Calculated change in volume per atom and distance to the site's neighbours for sulfur-doped crystals that contain oxygen

For 13 sulfur-doped crystals that contain oxygen, change in volume per atom and distance to the site's neighbours were calculated with PBE in VASP, and the table gives the results.

| crystal | crystal structure | defect | change in volume (%) | mean distance to neighbours (Å) |
|---|---|---|---|---|
| NaLiCl2O8 | Amm2 | S-doped, cell of 24 atoms | 2.3 | 1.483 |
| Na5H7Se4O18 | P-1 | S-doped, cell of 34 atoms | -2.1 | 1.501 |
| BaAl5O9 | P6_3/mmc | S-doped, cell of 30 atoms | 5.4 | 2.251 |
| ZnO | wurtzite | S-doped, cell of 36 atoms | 2.8 | 2.265 |
| ZnAu2SiO4 | P-3m1 | S-doped, cell of 32 atoms | -2.8 | 2.277 |
| SiGe3N4O2 | P1 | S-doped, cell of 30 atoms | 3.2 | 2.292 |
| Mg2ZnO3 | P-3m1 | S-doped, cell of 54 atoms | 3.2 | 2.325 |
| AgO | P4_2/mmc | S-doped, cell of 32 atoms | 2.7 | 2.354 |
| CuBiSeO | P4/nmm | S-doped, cell of 32 atoms | -0.9 | 2.379 |
| LaCuSeO | P4/nmm | S-doped, cell of 32 atoms | -0.9 | 2.391 |
| CaCd5O6 | C2/m | S-doped, cell of 24 atoms | 4.6 | 2.577 |
| LaZnSbO | P4/nmm | S-doped, cell of 32 atoms | 2.9 | 2.682 |
| La2SeO2 | P-3m1 | S-doped, cell of 30 atoms | -0.8 | 3.098 |

At the ends of the distance to the site's neighbours range stand S-doped NaLiCl2O8, with 1.483 Å, and S-doped La2SeO2, with 3.098 Å. No clear link between change in volume per atom and distance to the site's neighbours appears here. The distance to the site's neighbours averages 2.724 Å among the 3 crystals that contain lanthanum and 2.170 Å among the rest.